# Computed shear modulus, basal-plane lattice thermal conductivity at 300 K, elastic constant C11 and elastic constant C44 of crystals that contain aluminium

The table gives shear modulus, basal-plane lattice thermal conductivity at 300 K, elastic constant C11 and elastic constant C44 of 6 crystals that contain aluminium. These are calculated values, obtained with PBEsol in VASP.

```
crystal,structure,shear modulus (GPa),basal-plane lattice thermal conductivity at 300 K (W/(m K)),C11 (GPa),C44 (GPa)
GaAl3N4,P-4m2,115.41,139.12,393.14,171
AlGa2N3,P-3m1,169.55,11.97,521.82,143
ScAl2InN4,I-4,70.67,38.14,232.16,110
AlBAsN,R3m,103.21,156.80,338.03,71
Al4GaAs5,I-4,39.91,40.34,115.47,52
Al4SbAs3,I-42m,36.12,38.64,99.73,47
```

Every crystal holds the same rank in elastic constant C11 as in shear modulus. The shear modulus of AlGa2N3 is the highest in the set (169.55 GPa). The shear modulus of Al4SbAs3 is the lowest (36.12 GPa). Grouped by whether they contain arsenic: mean shear modulus is 59.75 GPa for the 3 that do and 118.54 GPa for those that do not.